Listed below are 8 point defects in crystals that contain aluminium together with their defect formation energy, outward shift of the neighbours and maximum shift of a host atom, as calculated with MACE-MPA-0 in MACE.

| crystal | crystal structure | defect | defect formation energy (eV) | mean outward shift of neighbours (Å) | max. shift of a host atom (Å) |
|---|---|---|---|---|---|
| AlN | wurtzite | Al vacancy, cell of 47 atoms | 7.9 | 0.2 | 0.254 |
| Al3GaO6 | R-3 | Al vacancy (site 1 of 2), cell of 39 atoms | 11.9 | 0.1 | 0.417 |
| Al2PN | R-3m | Al-on-P antisite, cell of 28 atoms | 1.3 | 0.1 | 0.309 |
| Na3LiAl4O8 | C2 | Na vacancy (site 2 of 2), cell of 31 atoms | 2.9 | 0.1 | 0.343 |
| LuAl2 | cubic Laves | Lu vacancy, cell of 23 atoms | 0.8 | 0.0 | 0.098 |
| Al | hcp | Al vacancy, cell of 47 atoms | 0.6 | 0.0 | 0.039 |
| AlInAs2 | P-4m2 | Al-on-In antisite, cell of 32 atoms | -0.4 | -0.2 | 0.152 |
| GaAlSb2 | P3m1 | Sb vacancy (next to 1 Al and 3 Ga), cell of 35 atoms | 2.7 | -0.6 | 0.663 |

The outward shift of the neighbours spans a range from -0.6 Å for the Sb vacancy in GaAlSb2 to 0.2 Å for the Al vacancy in AlN. On the whole, the defect formation energy is higher in crystals whose outward shift of the neighbours is larger, although not in every case. One exception is the Al vacancy in Al: its outward shift of the neighbours of 0.0 Å is larger than that of the Sb vacancy in GaAlSb2 (-0.6 Å), but its defect formation energy, 0.6 eV, is lower than the 2.7 eV of the Sb vacancy in GaAlSb2.

Defect energies are for neutral defects, with atoms exchanged with the pure elements.